Effective electron mass and band gap for a set of crystals that contain oxygen

The effective electron mass and band gap in the following table are calculated values. They were obtained with PBEsol in GPAW 26.7.0 for 13 crystals that contain oxygen. The column with the mean atomic mass was not calculated in the simulations but taken from the formula of each crystal.

\begin{tabular}{lrrr}
\hline
crystal & mean atomic mass (u) & electron mass (mₑ) & band gap (eV) \\
\hline
ZrSi3O8 (C2/m) & 25.29 & 1.1 & 3.0 \\
Mg5CdO6 (C2/m) & 27.49 & 0.3 & 2.9 \\
YScAl2O6 (Imm2) & 28.38 & 1.4 & 3.8 \\
ZnSi2GeO6 (R3) & 29.02 & 1.0 & 3.1 \\
SrZrAl2O6 (P4/mmm) & 32.88 & 0.6 & 1.7 \\
RbNaSeO4 (P-3m1) & 35.92 & 0.5 & 3.6 \\
LaYAl2O6 (I-42m) & 37.78 & 0.6 & 3.6 \\
LaY2ScO6 (Cm) & 45.77 & 1.0 & 3.7 \\
ScTaGe2O6 (Fm-3m) & 46.72 & 0.3 & 1.6 \\
ZrSeO (P-4m2) & 62.06 & 0.5 & 0.8 \\
SrHfO3 (P4mm) & 62.82 & 0.6 & 3.7 \\
ZrHf3O8 (P2/m) & 62.89 & 0.8 & 3.8 \\
Ba3HfSn2O9 (P4/mmm) & 64.79 & 0.3 & 1.6 \\
\hline
\end{tabular}

In most cases, the crystals whose effective electron mass is larger are also those whose band gap is larger. Not every pair fits. Take ZrSi3O8 (effective electron mass 1.1 mₑ, band gap 3.0 eV) and SrHfO3 (effective electron mass 0.6 mₑ, band gap 3.7 eV): ZrSi3O8 has the larger effective electron mass, yet its band gap is smaller. Among the crystals in the table, 3 contain yttrium. Their mean band gap is 3.7 eV, compared with 2.6 eV for all others.

As a rule, PBEsol gives band gaps smaller than those found in measurements.